# Computed volume per atom, minimum direct gap, density and effective electron mass for a set of crystals that contain oxygen

Each of the 7 crystals that contain oxygen in the table has its volume per atom, minimum direct gap, density and effective electron mass from a calculation with TPSS, run in VASP.

| crystal | volume per atom (Å³) | minimum direct gap (eV) | density (g/cm³) | electron mass (mₑ) |
|---|---|---|---|---|
| BaSrZr2O6 (Fm-3m) | 14.70 | 3.36 | 5.7 | 0.50 |
| HfWO5 (Pmn2_1) | 14.49 | 0.94 | 7.2 | 0.72 |
| CaZrO3 (cubic perovskite) | 14.07 | 3.81 | 4.2 | 0.52 |
| KLaHf2O6 (Amm2) | 13.93 | 3.85 | 7.5 | 0.60 |
| ScTaSn2O6 (Amm2) | 13.87 | 2.48 | 6.7 | 0.36 |
| ScTaGe2O6 (Fm-3m) | 12.95 | 1.66 | 6.0 | 0.28 |
| ZrGeO4 (Cmmm) | 11.42 | 1.42 | 5.5 | 0.35 |

Of all entries, HfWO5 shows the largest effective electron mass and ScTaGe2O6 the smallest effective electron mass. Crystals with a larger effective electron mass mostly have a larger volume per atom as well. Compare KLaHf2O6 with BaSrZr2O6: a larger effective electron mass for KLaHf2O6 (0.60 mₑ against 0.50 mₑ) comes with a smaller volume per atom (13.93 Å³ against 14.70 Å³).